Calculated surface energy and band gap for films that contain arsenic

This table gives computed surface energy and band gap for 15 films that contain arsenic. The calculations used r2SCAN as implemented in VASP.

```
crystal            crystal structure    film  surface energy (J/m²)  band gap (eV)
PbSbAsO6(11-20)                 P312   7.8 Å                   0.99          3.085
Zn2CuAs2O8(001)                  P-1   6.3 Å                   0.35          1.634
Ga2InSbAs2(100)                 Imm2   4.2 Å                   0.44          1.544
Ga2In2SbAs3(010)                  Cm   8.4 Å                   0.46          1.215
AlGa2Sb2As(11-20)               P3m1   8.5 Å                   0.56          1.043
AlInAs2(100)                  Pmn2_1   6.2 Å                   0.74          0.908
AlGaAsN(11-20)                   R3m   7.1 Å                   0.29          0.760
BeSnAs2(110)                   I-42d   7.9 Å                   0.83          0.710
AlIn2As3(100)                  I-4m2   6.3 Å                   0.70          0.615
InAs(001)                       Pa-3  11.3 Å                   0.46          0.610
B3SbAs2(11-20)                  P3m1   7.0 Å                   1.29          0.585
Al2BAsP2(100)                   Imm2   5.5 Å                   1.06          0.447
Al5SbAs3P(11-20)                 R3m   6.1 Å                   0.83          0.375
MoAs2(010)                      C2/m   4.9 Å                   1.49          0.000
ScPd7As2(100)                 I4/mmm   6.0 Å                   1.32          0.000
```

MoAs2(010) has the highest surface energy in the table, at 1.49 J/m². AlGaAsN(11-20) has the lowest, at 0.29 J/m². A larger band gap usually goes with a lower surface energy in this set. An exception appears for PbSbAsO6(11-20) and InAs(001). Their band gaps are 3.085 eV and 0.610 eV, so the band gap of PbSbAsO6(11-20) is larger. Their surface energies are 0.99 J/m² and 0.46 J/m², so the surface energy of PbSbAsO6(11-20) is higher. Averaged over the 4 crystals that contain gallium, the surface energy is 0.44 J/m². The other crystals give a mean of 0.91 J/m².